This table gives the band gaps of 18 crystals that contain cadmium as calculated with GLLB-SC in GPAW 26.7.0. Before these calculations, the crystal structures had been relaxed with r2SCAN. The column of mean atomic mass comes from the formula, not from the calculations.

<table>
<tr><th>crystal</th><th>structure</th><th>mean atomic mass (u)</th><th>band gap (eV)</th></tr>
<tr><td>CdCN2</td><td>R-3m</td><td>38.11</td><td>3.974</td></tr>
<tr><td>MgCdS2</td><td>P3m1</td><td>50.21</td><td>3.632</td></tr>
<tr><td>MgCdS2</td><td>R3m</td><td>50.21</td><td>3.577</td></tr>
<tr><td>MgCd2S3</td><td>Cmc2_1</td><td>57.55</td><td>3.413</td></tr>
<tr><td>SrCdPF</td><td>P4/nmm</td><td>62.50</td><td>2.603</td></tr>
<tr><td>ZnCd5S6</td><td>Cm</td><td>68.32</td><td>2.405</td></tr>
<tr><td>MgCd5SeS5</td><td>Cm</td><td>68.80</td><td>2.545</td></tr>
<tr><td>MgCdSe2</td><td>P-6m2</td><td>73.66</td><td>0.907</td></tr>
<tr><td>Cd3SeS2</td><td>Cm</td><td>80.05</td><td>1.937</td></tr>
<tr><td>ZnCd3Se4</td><td>P3m1</td><td>89.81</td><td>1.461</td></tr>
<tr><td>Mg2Cd2Te3Se</td><td>Fmm2</td><td>91.90</td><td>2.554</td></tr>
<tr><td>Cd2TeS</td><td>Cm</td><td>96.12</td><td>1.627</td></tr>
<tr><td>CsCdBr3</td><td>cubic perovskite</td><td>97.01</td><td>1.943</td></tr>
<tr><td>MgCdTe2</td><td>P3m1</td><td>97.98</td><td>2.315</td></tr>
<tr><td>Cd6TeSe5</td><td>Cm</td><td>99.74</td><td>1.044</td></tr>
<tr><td>MgCd2Te3</td><td>Cmc2_1</td><td>105.32</td><td>2.270</td></tr>
<tr><td>CdPbSe2</td><td>P6_3mc</td><td>119.39</td><td>2.151</td></tr>
<tr><td>ZnCd2HgTe4</td><td>Pm</td><td>125.15</td><td>0.801</td></tr>
</table>

The mean atomic mass and the band gap move mostly in opposite directions: a higher mean atomic mass usually goes with a smaller band gap. The mean atomic mass of MgCd2Te3 is higher than that of MgCdSe2, 105.32 u compared with 73.66 u, and still its band gap is larger: 2.270 eV for MgCd2Te3, 0.907 eV for MgCdSe2. In the band gap column, the top value is found for CdCN2 and the bottom value for ZnCd2HgTe4, 3.974 eV and 0.801 eV respectively.